Here we collect 6 crystals that contain oxygen. For each one the table gives the bulk modulus, shear modulus and mean nearest-neighbour distance, calculated with PBE+U using SIESTA.

```
crystal            structure  bulk modulus (GPa)  shear modulus (GPa)  mean nearest-neighbour distance (Å)
SrHfO3      cubic perovskite               163.8                101.0                                2.244
BaSrZrTiO6             F-43m               155.0                 98.5                                2.191
PbTiO3      cubic perovskite               177.9                 96.2                                2.157
SrCaHf2O6               Imm2               156.9                 75.9                                2.157
CdCO3                   R-3c                99.6                 34.3                                1.511
TiSiO4                 F-43m               106.7                 24.2                                1.673
```

SrHfO3 comes out on top in mean nearest-neighbour distance, at 2.244 Å, while CdCO3 sits at the bottom with 1.511 Å. Crystals with a higher shear modulus tend to have a larger mean nearest-neighbour distance as well, though not in every case. Not every pair follows this. For CdCO3 the shear modulus is 34.3 GPa and the mean nearest-neighbour distance is 1.511 Å. For TiSiO4 they are 24.2 GPa and 1.673 Å. So the higher shear modulus here comes with the smaller mean nearest-neighbour distance.